**Density of states near the Fermi level and work function for films that contain nickel**

The table lists the density of states near the Fermi level and work function of 12 films that contain nickel, calculated with vdW-DF2 in SIESTA. Structures: relaxed with PBEsol before these calculations.

\begin{tabular}{lrrrr}
\hline
crystal & crystal structure & film & DOS within 0.2 eV of the Fermi level (states/eV per atom) & work function (eV) \\
\hline
NiSi2(311) & fluorite & 8.1 Å & 0.265 & 4.963 \\
NiPdSi2(010) & Pmn2\_1 & 5.4 Å & 0.648 & 4.937 \\
CoNiSi2(001) & P2\_1 & 13.3 Å & 0.473 & 4.776 \\
NiPtSi2(110) & P4mm & 9.2 Å & 0.226 & 4.805 \\
MnNi(110) & CsCl type & 4.1 Å & 0.600 & 4.285 \\
Ni2B(101) & I4/mcm & 8.0 Å & 0.602 & 4.891 \\
LaNiBN(001) & P4/nmm & 22.1 Å & 0.490 & 2.039 \\
Fe2CoNi(110) & Pmmm & 8.1 Å & 1.048 & 4.827 \\
Co4Ni(100) & C2/m & 3.5 Å & 1.307 & 4.508 \\
CoNiSiGe(010) & Pmc2\_1 & 11.7 Å & 0.358 & 4.181 \\
Fe3Ni2(0001) & R-3m & 8.1 Å & 1.162 & 3.623 \\
NiSi(010) & Pmmn & 9.8 Å & 0.360 & 4.857 \\
\hline
\end{tabular}

Co4Ni(100) has the highest density of states near the Fermi level in the table, 1.307 states/eV per atom, and NiPtSi2(110) the lowest, 0.226 states/eV per atom. Work function and density of states near the Fermi level appear unrelated in these data. Though Ni2B(101) and Fe2CoNi(110) differ little in work function (4.891 eV against 4.827 eV), their densities of states near the Fermi level differ clearly (0.602 states/eV per atom against 1.048 states/eV per atom). Of the crystals, 6 contain silicon. Their mean density of states near the Fermi level is 0.388 states/eV per atom, against 0.868 states/eV per atom for the others.